Calculated minimum direct gap and effective electron mass (method PBEsol, code VASP) are tabulated for 7 crystals that contain oxygen. Structure relaxation was done separately, with PBE, before these calculations. The column for mean atomic mass is derived from the formula alone.

```json
[
  {"crystal": "Sr2TiSnO6", "structure": "I4/m", "minimum direct gap (eV)": 2.83, "electron mass (mₑ)": 0.604, "mean atomic mass (u)": 44},
  {"crystal": "Zr4HfO10", "structure": "R-3m", "minimum direct gap (eV)": 3.62, "electron mass (mₑ)": 0.849, "mean atomic mass (u)": 47},
  {"crystal": "Ba2ZrTiO6", "structure": "P4/mmm", "minimum direct gap (eV)": 2.25, "electron mass (mₑ)": 0.604, "mean atomic mass (u)": 51},
  {"crystal": "LuY3O6", "structure": "R3", "minimum direct gap (eV)": 4.34, "electron mass (mₑ)": 0.446, "mean atomic mass (u)": 54},
  {"crystal": "Ti2Sn3O10", "structure": "P4_2/mnm", "minimum direct gap (eV)": 1.60, "electron mass (mₑ)": 0.850, "mean atomic mass (u)": 41},
  {"crystal": "BaSr2Hf3O9", "structure": "P-3m1", "minimum direct gap (eV)": 3.78, "electron mass (mₑ)": 0.477, "mean atomic mass (u)": 66},
  {"crystal": "ZnCdGe2O6", "structure": "R3", "minimum direct gap (eV)": 1.74, "electron mass (mₑ)": 0.189, "mean atomic mass (u)": 42}
]
```

Where the mean atomic mass is higher, the minimum direct gap is usually larger too. Compare Ba2ZrTiO6 and Sr2TiSnO6: mean atomic mass 51 u and 44 u, minimum direct gap 2.25 eV and 2.83 eV. Despite the higher mean atomic mass, Ba2ZrTiO6 has the smaller minimum direct gap. Calculations of this kind say nothing about synthesisability. Some of the crystals listed are known only on paper.